Listed below are the distance to the site's neighbours and change in volume per atom of 15 point defects in crystals that contain aluminium, as calculated using PBEsol and the unnamed code.

```
crystal	crystal structure	defect	mean distance to neighbours (Å)	change in volume (%)
AlIn5As6	Cm	P-doped, cell of 36 atoms	2.511	-0.61
AlP	zinc blende	Ir-doped, cell of 54 atoms	2.285	-0.47
Ti5Al2C3	R-3m	Ga-doped, cell of 40 atoms	2.952	-0.22
Sc3AlInN5	Cm	O-doped, cell of 30 atoms	2.273	-0.18
La2Al3In	Pmm2	16.7% Zn	2.680	-0.15
AlCu	C2/m	Ga-doped, cell of 30 atoms	2.720	0.04
Al2Pt	antifluorite	12.5% Zn	2.585	0.08
AlPd	CsCl type	Pt-doped, cell of 32 atoms	2.637	0.11
Ga3AlN4	P3m1	Zn-doped, +3% biaxial strain in the (0001) plane, cell of 32 atoms	2.039	0.37
AlGaIn2P4	Cm	Ge-doped, −2% biaxial strain in the (001) plane, cell of 32 atoms	2.370	0.58
AlAgTe2	Pm	25% Cd	2.884	1.23
ZrAl3	I4/mmm	Pb-doped, cell of 40 atoms	2.968	1.41
Al2GaIn2As5	R3m	Pb-doped, cell of 30 atoms	2.735	1.59
AlGa3O6	R3	16.7% Ge	2.078	2.53
Na2Al3AgO6	C2/m	Sn-doped, cell of 48 atoms	2.081	3.80
```

No clear relation between the change in volume per atom and the distance to the site's neighbours is apparent in these data. The change in volume per atom is largest for Sn-doped Na2Al3AgO6 (3.80 %) and smallest for P-doped AlIn5As6 (−0.61 %).